We calculate the gap between filled and empty levels and distance to the site's neighbours of 8 point defects in crystals that contain oxygen with r2SCAN, using the unnamed code, and collect the results in the table below.

| crystal | crystal structure | defect | gap between filled and empty levels (eV) | mean distance to neighbours (Å) |
|---|---|---|---|---|
| CdSnO3 | Pnma | Ga-doped, cell of 40 atoms | 0.000 | 2.0112 |
| SiGeO4 | P2_1/c | 25% Sb | 0.000 | 2.0204 |
| HfSnO4 | P-42_1m | In-doped, cell of 24 atoms | 0.000 | 2.1513 |
| ZrHfO4 | I-4m2 | 11.1% Y | 0.000 | 2.2216 |
| CaAl2O4 | P2_1/m | 3.12% P | 1.422 | 2.2347 |
| ThHf2O6 | P-31m | 2.78% N | 1.718 | 2.2450 |
| Na2Be2O3 | P2_1/c | Ag-doped, cell of 28 atoms | 3.774 | 2.3354 |
| AlBiO3 | R3c | 7.14% Sb | 3.344 | 2.3647 |

Most crystals that have a larger distance to the site's neighbours also show a larger gap between filled and empty levels. One departure is seen for AlBiO3 with 7.14% Sb, whose distance to the site's neighbours of 2.3647 Å is larger than the 2.3354 Å of Ag-doped Na2Be2O3, while its gap between filled and empty levels of 3.344 eV is smaller than the 3.774 eV of Ag-doped Na2Be2O3.